Below are change in volume per atom and distance to the site's neighbours of 15 phosphorus-doped crystals. We calculated them with the unnamed plane-wave code at the PBEsol level.

| crystal | crystal structure | defect | change in volume (%) | mean distance to neighbours (Å) |
|---|---|---|---|---|
| BiVO4 | I4_1/amd | P-doped, cell of 36 atoms | 4.27 | 2.194 |
| GdTaO4 | C2/c | P-doped, cell of 24 atoms | 3.72 | 2.418 |
| HfTiO4 | P2_1/m | P-doped, cell of 48 atoms | 3.68 | 1.691 |
| TaCr3CN3 | P3m1 | P-doped, cell of 32 atoms | 3.22 | 2.286 |
| V2AlC | P6_3/mmc | P-doped, cell of 32 atoms | 3.04 | 2.165 |
| HfTi4N5 | R-3m | P-doped, cell of 40 atoms | 2.92 | 2.304 |
| Cr2O3 | R-3c | P-doped, cell of 40 atoms | 2.50 | 2.170 |
| ZnCd5S6 | P3m1 | P-doped, cell of 36 atoms | 0.03 | 2.432 |
| MoPb2 | P6_222 | P-doped, cell of 27 atoms | -0.01 | 3.223 |
| BaRu2As2 | I4/mmm | P-doped, cell of 25 atoms | -0.69 | 2.292 |
| ZnSnAs2 | I-42d | P-doped, cell of 32 atoms | -0.70 | 2.458 |
| Sn | diamond | P-doped, cell of 32 atoms | -1.14 | 2.655 |
| MgHgTeSe | R3m | P-doped, cell of 28 atoms | -1.31 | 2.474 |
| Ba2CuHgS4 | P4/mmm | P-doped, cell of 32 atoms | -1.59 | 2.331 |
| MgHg3Te4 | I-42m | P-doped, cell of 32 atoms | -2.37 | 2.472 |

The largest distance to the site's neighbours in the table belongs to P-doped MoPb2, at 3.223 Å. The smallest belongs to P-doped HfTiO4, at 1.691 Å. Crystals with a larger change in volume per atom mostly have a smaller distance to the site's neighbours. P-doped GdTaO4 breaks the pattern when set beside P-doped Cr2O3. Its change in volume per atom is larger (3.72 % against 2.50 %). Its distance to the site's neighbours, however, is larger (2.418 Å against 2.170 Å). Another exception is P-doped MoPb2 compared with P-doped Ba2CuHgS4. The larger change in volume per atom belongs to P-doped MoPb2, with -0.01 % versus -1.59 % for P-doped Ba2CuHgS4. The distance to the site's neighbours of P-doped MoPb2 is still larger, at 3.223 Å versus 2.331 Å for P-doped Ba2CuHgS4. The 4 crystals that contain oxygen have a mean distance to the site's neighbours of 2.118 Å. The others average 2.463 Å.